Results for crystals that contain tellurium: density and volume per atom

The density and volume per atom reported here for 12 crystals that contain tellurium are calculated values. They were obtained with VASP 6.6.1, using PBEsol. Mean atomic masses were obtained from the chemical formulas rather than from the calculations.

<table>
<tr><th>crystal</th><th>mean atomic mass (u)</th><th>density (g/cm³)</th><th>volume per atom (Å³)</th></tr>
<tr><td>GeBi2Te4 (I-4m2)</td><td>143.0</td><td>7.33</td><td>32.39</td></tr>
<tr><td>Sr2Zr2Te3Se3 (Amm2)</td><td>97.7</td><td>5.44</td><td>29.85</td></tr>
<tr><td>Ga3In5Te8 (C2)</td><td>112.8</td><td>6.33</td><td>29.60</td></tr>
<tr><td>BeCd4Te3Se2 (Cm)</td><td>99.9</td><td>5.72</td><td>28.99</td></tr>
<tr><td>SnTeSe (Cm)</td><td>108.4</td><td>6.24</td><td>28.87</td></tr>
<tr><td>Hg4TeSeS2 (Pmm2)</td><td>134.1</td><td>7.81</td><td>28.52</td></tr>
<tr><td>FeAuTe2 (Cm)</td><td>127.0</td><td>7.84</td><td>26.91</td></tr>
<tr><td>Mg7CdTe2S6 (P3m1)</td><td>45.6</td><td>3.01</td><td>25.19</td></tr>
<tr><td>Zn4SnTe4Se (R3m)</td><td>97.0</td><td>6.42</td><td>25.10</td></tr>
<tr><td>Li6SiTe (Pmmm)</td><td>24.7</td><td>1.67</td><td>24.59</td></tr>
<tr><td>Mg3TeSe2 (P-3m1)</td><td>59.7</td><td>4.51</td><td>22.02</td></tr>
<tr><td>CoNiTe2 (P-3m1)</td><td>93.2</td><td>8.98</td><td>17.23</td></tr>
</table>

In general, a higher mean atomic mass is accompanied by a larger volume per atom. One deviation from the trend is found when Hg4TeSeS2 is compared with Sr2Zr2Te3Se3: with a higher mean atomic mass (134.1 u against 97.7 u), Hg4TeSeS2 nevertheless has a volume per atom that is smaller (28.52 Å³ against 29.85 Å³). The largest volume per atom in the table is found for GeBi2Te4, at 32.39 Å³, and the smallest for CoNiTe2, at 17.23 Å³.